Using Quantum ESPRESSO at the PBE level, we obtain the formation energy and net spin moment per atom for 9 crystals of space group Cm. The table below summarizes them.

| crystal | formation energy (eV/atom) | net moment per atom (μB) |
|---|---|---|
| TiVO4 | -2.6997 | 0.17 |
| Ca2Ir2SO5 | -1.4593 | 0.19 |
| MnFeP2O6 | -1.4357 | 0.93 |
| Cs6Cr2O5 | -1.2606 | 0.31 |
| Fe2BiSbO6 | -1.1912 | 1.00 |
| CoH4BrClO2 | -0.8321 | 0.33 |
| TaCr5N6 | -0.5738 | 0.16 |
| Mn2PI | -0.2446 | 0.00 |
| Co5Cu | 0.0739 | 1.39 |

Across the table, the formation energy and the net spin moment per atom vary without a recognizable pattern. For the formation energy, Co5Cu marks the upper end of the table at 0.0739 eV/atom, and TiVO4 marks the lower end at -2.6997 eV/atom.